For 12 crystals that contain tin, the longitudinal speed of sound, shear modulus, volume per atom and formation energy were calculated with MACE-MPA-0, using MACE 0.3.16. The results are given in the table below.

```
crystal	longitudinal speed of sound (km/s)	shear modulus (GPa)	volume per atom (Å³)	formation energy (eV/atom)
GeSn3O8 (P2/m)	6.854	92	11.83	-1.78
ZnCdSn2Sb4 (I-4)	3.274	13	34.06	-0.04
GeSnS4 (I-4)	3.158	11	27.29	-0.33
Y4Hf2TiSnO14 (C2/m)	7.022	99	12.90	-3.41
Nb6HgSn (Pm-3)	4.636	64	18.90	-0.04
BaZr2SnO6 (Pmm2)	6.072	61	15.37	-2.97
MgNi2Sn (Heusler)	4.941	48	14.65	-0.28
Zn3CdSiSnO8 (R3m)	5.577	25	11.70	-1.73
Cd4SiSnO8 (P2/m)	5.348	45	12.31	-1.61
LaSnPb2 (P4/mmm)	2.905	21	29.59	-0.49
Ni3Cu3Sn2 (Pmm2)	4.593	47	13.60	-0.09
AlCoRuSn (P4mm)	5.637	81	14.34	-0.26
```

In most cases, a higher shear modulus goes together with a higher longitudinal speed of sound. One exception: Nb6HgSn has a higher shear modulus than Zn3CdSiSnO8 (64 GPa against 25 GPa), while the longitudinal speed of sound of Nb6HgSn is lower (4.636 km/s against 5.577 km/s). At the upper end of the shear modulus values is Y4Hf2TiSnO14, with 99 GPa. At the lower end is GeSnS4, with 11 GPa.